For 15 crystals of space group Amm2, the mean nearest-neighbour distance and formation energy were calculated with PBE in CP2K 2026.2. The results are given in the following table. It should be kept in mind that the mean atomic mass follows from the composition and was not calculated.

```
crystal,mean nearest-neighbour distance (Å),mean atomic mass (u),formation energy (eV/atom)
Ge7Pb,2.54,89.45,0.1101
Cd4TeS3,2.62,84.18,-0.5723
Nb2Mo2Si5Ge3,2.68,61.34,-0.3074
PdPtSi,2.47,109.86,-0.6246
Ta2CoCu,2.56,121.09,0.0365
HfWO5,1.91,63.19,-2.6814
Zr4In2FeCo2Ni,2.65,82.69,-0.3322
V2Mo2Si5Ge3,2.60,54.34,-0.2726
Sn15C,2.72,112.04,0.2095
BaTi2SnO6,2.00,44.78,-2.6707
SrCaTa2O6,2.13,58.56,-2.8154
HfTiPb2O6,2.03,73.68,-2.4293
SrCaHf2O6,2.16,58.07,-3.3488
Sc3CdAg2Sn3,2.88,91.02,-0.3862
HfTi2NbSi8,2.53,49.32,-0.5227
```

The mean nearest-neighbour distance ranges from 1.91 Å for HfWO5 to 2.88 Å for Sc3CdAg2Sn3. The data indicate that mean nearest-neighbour distance and formation energy tend to increase together. A larger mean nearest-neighbour distance is mostly accompanied by a higher formation energy. The tendency is not followed by Sc3CdAg2Sn3 and Ge7Pb. Here Sc3CdAg2Sn3 has the larger mean nearest-neighbour distance, 2.88 Å compared with 2.54 Å, while its formation energy of -0.3862 eV/atom is lower than the value of 0.1101 eV/atom for Ge7Pb.